Volume per atom and maximum atomic spin moment of crystals that contain zinc from calculation

The volume per atom and maximum atomic spin moment in this table belong to 18 crystals that contain zinc and result from calculations with PBE in VASP. Note the difference in origin: the calculations give the other values, while the formula gives the mean atomic mass.

```
crystal      structure  volume per atom (Å³)  max. spin moment of an atom (μB)  mean atomic mass (u)
Zn5CuO6          P-4m2                  12.3                              0.57                  40.5
Zn5Ni4Rh4C4       Cmmm                  11.4                              0.00                  60.1
Mn3Zn2In        P4/mmm                  14.9                              3.10                  68.4
Zn2CrTe3          Imm2                  29.9                              3.63                  94.3
ZnCuO2          Pmc2_1                  12.2                              0.56                  40.2
Mg8Mn2Zn3C4       Cmmm                  14.2                              2.46                  32.3
Sc4Zn3InCo4       Amm2                  16.0                              1.19                  60.5
Gd3ZnC           Pm-3m                  24.1                              6.91                 109.8
Mn2ZnCdS4           Pm                  22.6                              4.33                  52.0
ZnFe6Si           P2/m                  11.8                              2.48                  53.6
LuZn2Ni4Cu5     P4/mbm                  13.2                              0.00                  71.5
Na2MnZnP2        P-4m2                  18.7                              3.59                  38.0
Zn7Ni9Sb8        Fm-3m                  16.8                              0.00                  81.7
MnZnCd2Se4          Cm                  27.1                              4.29                  82.6
ZnFe3C           Pm-3m                  10.7                              1.45                  49.0
Mn3Zn9Si      P6_3/mmc                  14.4                              2.44                  60.1
Mn2ZnIn8Cu        P422                  21.1                              3.22                  96.4
V3Zn3B           Fd-3m                  13.0                              0.00                  51.4
```

If you average the maximum atomic spin moment over the 3 crystals that contain nickel, you get 0.00 μB. For the remaining crystals you get 2.68 μB. You can see a tendency for the maximum atomic spin moment to be larger where the volume per atom is larger. Zn7Ni9Sb8 does not fit this tendency: its volume per atom is larger than that of ZnFe6Si (16.8 Å³ against 11.8 Å³), yet its maximum atomic spin moment is smaller, 0.00 μB against 2.48 μB. LuZn2Ni4Cu5 and ZnFe3C also break the trend: LuZn2Ni4Cu5 has the larger volume per atom (13.2 Å³ against 10.7 Å³), yet its maximum atomic spin moment is smaller (0.00 μB against 1.45 μB).